Listed below are the Fermi velocity, formation energy, density of states near the Fermi level and volume per atom of 7 crystals that contain hafnium, as calculated in GPAW with RPBE.

| crystal | structure | mean Fermi velocity (×10⁵ m/s) | formation energy (eV/atom) | DOS within 0.2 eV of the Fermi level (states/eV per atom) | volume per atom (Å³) |
|---|---|---|---|---|---|
| HfCoSi | half-Heusler | 1.818 | −0.53 | 1.3 | 16.58 |
| HfN | rock salt | 10.376 | −1.49 | 0.3 | 11.96 |
| HfCrN2 | P4/mmm | 5.454 | −0.91 | 0.4 | 10.95 |
| HfAl3 | I4/mmm | 6.425 | −0.38 | 0.3 | 17.74 |
| HfTiN2 | P4/mmm | 6.953 | −1.47 | 0.4 | 11.04 |
| HfRuN2 | P4/mmm | 3.241 | −0.38 | 0.7 | 11.17 |
| HfRu | CsCl type | 6.592 | −0.76 | 0.2 | 17.44 |

On the whole, the formation energy is lower where the Fermi velocity is higher. Compared with HfCoSi, HfAl3 has the higher Fermi velocity (6.425 ×10⁵ m/s against 1.818 ×10⁵ m/s) and nevertheless the higher formation energy (−0.38 eV/atom against −0.53 eV/atom), contrary to the tendency. Among the 4 crystals that contain nitrogen, the formation energy averages −1.06 eV/atom, whereas the remaining crystals average −0.56 eV/atom.